Calculations with PET-MAD-S 1.6 in UPET were made for 14 crystals that contain mercury, and the formation energy, Poisson's ratio and transverse speed of sound obtained from them are listed below.

| crystal | formation energy (eV/atom) | Poisson's ratio | transverse speed of sound (km/s) |
|---|---|---|---|
| MgCuHg (Imma) | -0.039 | 0.347 | 1.742 |
| ZnHg2TeS2 (Imm2) | -0.408 | 0.353 | 1.582 |
| Hg5TeS4 (I-4m2) | -0.207 | 0.381 | 1.319 |
| Be3CdHgSe5 (Imm2) | -0.705 | 0.282 | 2.379 |
| MgCdHg2Te4 (Pmm2) | -0.521 | 0.370 | 1.329 |
| Cu3AgHg2Sn2Te8 (C2) | -0.192 | 0.340 | 1.586 |
| HgZnTe2 (P6_3mc) | -0.381 | 0.314 | 1.633 |
| Hg4Se3S (P-43m) | -0.246 | 0.375 | 1.304 |
| SrHgN (P4_2/mmc) | -0.187 | 0.299 | 1.856 |
| ZnHg2Te3 (I-4m2) | -0.331 | 0.335 | 1.478 |
| MgHgTeSe (P3m1) | -0.697 | 0.368 | 1.431 |
| Zn2CdHg3S6 (P3m1) | -0.560 | 0.365 | 1.722 |
| Cs4Hg2TeS3 (Pm) | -1.022 | 0.380 | 0.884 |
| Zn3HgTe2Se2 (Cm) | -0.561 | 0.314 | 1.842 |

The formation energy and the transverse speed of sound did not show any clear connection here.